Computed elastic constant C44 and Young's modulus for a set of crystals of space group P3m1

Listed below are elastic constant C44 and Young's modulus for 17 crystals of space group P3m1. None of the values is measured, since all come from rVV10 calculations in the unnamed plane-wave code. These calculations leave open whether each crystal can be prepared. A number of them exist only on paper.

```
crystal      C44 (GPa)  Young's modulus (GPa)
Sc5InSbN5           38                  94.37
W4TeS7              14                  93.00
HgGeS                2                  15.58
ScGeSnSbSe5         25                  62.26
HfSnSeS3             8                  52.11
Mo4Te5S3            16                  74.35
PbI2                 9                  20.05
ZrSnSeS3             8                  50.45
TiSnSeS3             8                  51.14
Sc3GeSbSe7          13                  51.93
HfZnGe2O5            3                  41.79
PtSeO               34                 110.87
MoSnSeS3            11                  59.36
ScGeSb3S7           17                  57.98
ZrTiSe2S2           11                  55.85
GePbSe3              4                  24.89
Ga3InSe4            10                  42.45
```

Crystals with a higher elastic constant C44 tend to have a higher Young's modulus. A counterexample is found in Ga3InSe4 and HfSnSeS3. With 10 GPa against 8 GPa, Ga3InSe4 has the higher elastic constant C44. With 42.45 GPa against 52.11 GPa, its Young's modulus is still lower than that of HfSnSeS3. Across the table, the Young's modulus is highest for PtSeO and lowest for HgGeS. The two values are 110.87 GPa and 15.58 GPa.